### Calculated distance to the site's neighbours and change in volume per atom across point defects in crystals that contain arsenic

For 8 point defects in crystals that contain arsenic, we calculated distance to the site's neighbours and change in volume per atom with PBEsol as implemented in SIESTA, and the results are collected below.

```
crystal    crystal structure                                                             defect  mean distance to neighbours (Å)  change in volume (%)
AlGaBiAs          I2_12_12_1                      25% Si, +2% biaxial strain in the (001) plane                             2.59                  -0.4
Sr2AsH                P4/mmm  Te-doped, −1% biaxial strain in the (001) plane, cell of 32 atoms                             3.36                   0.2
In4SbAs3               P-42m                    8.33% Se, +3% biaxial strain in the (001) plane                             2.81                   0.8
GaIn2As2P               P3m1                                         Hg-doped, cell of 24 atoms                             2.60                   1.0
CuAsS                   Pnma                                                           12.5% Zn                             2.39                   1.2
AlGaAsN                 P3m1                                                             25% Ge                             1.97                   1.3
Mg2AsCl                 P3m1                   25% Se, −1.2% biaxial strain in the (0001) plane                             2.52                   2.0
Cu3AsS4                P-43m                                         Cd-doped, cell of 32 atoms                             2.50                   2.8
```

Looking at the change in volume per atom, Cd-doped Cu3AsS4 sits at the top with 2.8 %, while AlGaBiAs with 25% Si is at the bottom with -0.4 %. As a rule, crystals with a larger distance to the site's neighbours here have a smaller change in volume per atom, though not every pair follows it. The tendency does not hold for In4SbAs3 with 8.33% Se and AlGaBiAs with 25% Si. The distance to the site's neighbours is 2.81 Å for In4SbAs3 with 8.33% Se and 2.59 Å for AlGaBiAs with 25% Si, while the change in volume per atom is 0.8 % and -0.4 % respectively, so the change in volume per atom of In4SbAs3 with 8.33% Se is larger. With distances to the site's neighbours of 2.59 Å and 2.60 Å, AlGaBiAs with 25% Si and Hg-doped GaIn2As2P are almost alike in this respect, yet their changes in volume per atom differ clearly (-0.4 % and 1.0 %).